## Table of density of states near the Fermi level and work function for films with (010) faces

In this exercise we look at 8 films with (010) faces. Their density of states near the Fermi level and work function were calculated with r2SCAN, using VASP, and are listed in the table.

```
crystal        crystal structure    film  DOS within 0.2 eV of the Fermi level (states/eV per atom)  work function (eV)
Ag3O4(010)                P2_1/c   4.6 Å                                                       0.73               6.461
NiPt3Si4(010)             P2_1/m   3.5 Å                                                       0.36               4.819
SiSn2Pb(010)              P2_1/m   8.9 Å                                                       0.32               4.578
Nb2AsP(010)                 Imm2   5.1 Å                                                       0.92               4.448
CoNiGe2(010)              Pmc2_1  11.7 Å                                                       0.34               4.405
HfTiC(010)                  Cmmm   3.8 Å                                                       1.10               3.807
TiNb2N3(010)                Cmcm  15.3 Å                                                       0.41               3.712
HfWO4(010)                  Cmmm  13.9 Å                                                       0.59               3.241
```

For the work function, the extremes are Ag3O4(010) at 6.461 eV and HfWO4(010) at 3.241 eV. No clear connection between work function and density of states near the Fermi level appears among the crystals listed. Take Nb2AsP(010) (work function 4.448 eV, density of states near the Fermi level 0.92 states/eV per atom) and CoNiGe2(010) (work function 4.405 eV, density of states near the Fermi level 0.34 states/eV per atom): nearly the same work function, but clearly different density of states near the Fermi level.